## Calculated volume per atom, formation energy and shear modulus of crystals that contain phosphorus

For 13 crystals that contain phosphorus, the table gives volume per atom, formation energy and shear modulus. The values come from PET-MAD-S 1.6 calculations run in UPET.

| crystal | volume per atom (Å³) | formation energy (eV/atom) | shear modulus (GPa) |
|---|---|---|---|
| W3P2N (R32) | 13.0 | -0.114 | 125.58 |
| Al2PN (P-4m2) | 14.7 | -0.922 | 67.77 |
| GaBP2 (Ima2) | 15.7 | -0.263 | 81.13 |
| Nb8AsP7 (C2) | 16.2 | -1.066 | 98.41 |
| Al3GaP4 (P-43m) | 20.5 | -0.682 | 47.88 |
| Al3Ga3As2P4 (Cm) | 21.2 | -0.591 | 44.99 |
| Lu2Sc2As3P (I4/mmm) | 21.2 | -1.670 | 66.33 |
| Sb4As2PNF2 (Cm) | 23.0 | -0.405 | 12.94 |
| Cd2PbP2 (P-4m2) | 23.3 | 0.073 | 14.00 |
| In5As2P2N (R3m) | 24.5 | -0.196 | 29.17 |
| AlInSbP (Pmm2) | 27.2 | -0.322 | 27.91 |
| In4As3P (Pc) | 27.7 | -0.376 | 25.17 |
| In4Sb2AsP (P222_1) | 30.8 | -0.269 | 22.90 |

Crystals with a larger volume per atom mostly have a lower shear modulus. The trend does not hold for AlInSbP and Sb4As2PNF2. Although the volume per atom of AlInSbP is larger (27.2 Å³ versus 23.0 Å³), its shear modulus is higher (27.91 GPa versus 12.94 GPa). The shear modulus is highest for W3P2N and lowest for Sb4As2PNF2, at 125.58 GPa and 12.94 GPa respectively.

Calculations of this kind do not show whether all of these crystals can be made, and some exist only on paper.